Crystals of two elements and their calculated longitudinal speed of sound and density

Below are the longitudinal speed of sound and density of 12 crystals of two elements. They were calculated with MACE-MPA-0. The program was MACE.

| crystal | longitudinal speed of sound (km/s) | density (g/cm³) |
|---|---|---|
| PtMo2 (R32) | 5.1 | 14.038 |
| AuS (rock salt) | 3.7 | 10.383 |
| Rh2P (antifluorite) | 6.3 | 9.341 |
| LuS (rock salt) | 4.4 | 8.716 |
| LiPd (CsCl type) | 3.8 | 6.988 |
| NiAs2 (fluorite) | 4.7 | 6.741 |
| V7Ni (I4/mmm) | 6.3 | 6.612 |
| Y2O3 (C2/m) | 6.5 | 5.309 |
| VSi2 (P6_222) | 9.5 | 4.697 |
| MnS (R-3m) | 4.8 | 4.312 |
| Si13Ge (Cm) | 7.7 | 2.518 |
| TiO2 (Fd-3m) | 7.4 | 1.778 |

The highest longitudinal speed of sound belongs to VSi2. The lowest longitudinal speed of sound belongs to AuS. As a rule, a higher longitudinal speed of sound goes with a lower density in this table. PtMo2 and LiPd go against this tendency. The longitudinal speed of sound of PtMo2 is higher, at 5.1 km/s against 3.8 km/s. Yet its density is higher, at 14.038 g/cm³ against 6.988 g/cm³. Consider the 3 crystals that contain sulfur. Their longitudinal speed of sound has a mean of 4.3 km/s. The other crystals have a mean longitudinal speed of sound of 6.4 km/s.